We calculated the elastic constant C12 and elastic constant C44 of 19 crystals that contain silicon with PBEsol, using VASP 6.6.1, and the results are given below.

```
crystal        structure  C12 (GPa)  C44 (GPa)
SiO2               I-42d        -42      19.53
BaSi2             P4_132         42      45.97
MgAl3Si8            R-3m         48      39.87
RuSi               P2_13        182     144.02
TaNbSi              P3m1        124      83.46
SiGe5              P-3m1         39      47.14
BaNa2SiSe4         I-42m         17      11.41
LiSiBS4              I-4         18      37.53
Mg3ZnSi2O8         P-3m1        107      71.06
SiC                 R-3m         80     115.50
TiSi3C4            P-4m2         42      74.87
Pt2Si              P-62m        239     100.60
VPtSi       half-Heusler        168      73.36
TcSi               P2_13        194     143.74
Si7SnC8            F-43m        132     209.96
SiGe2Sn3            P3m1         34      26.09
BSi2As             I-42d         68     102.28
NaSr2SiI            P4mm          9       1.91
Co2RuSi3          P4/mmm        222      74.21
```

On the whole, the elastic constant C44 rose with the elastic constant C12, though not in every case. One exception was Pt2Si: its elastic constant C12 was higher than that of Si7SnC8 (239 GPa against 132 GPa), yet its elastic constant C44 was lower (100.60 GPa against 209.96 GPa).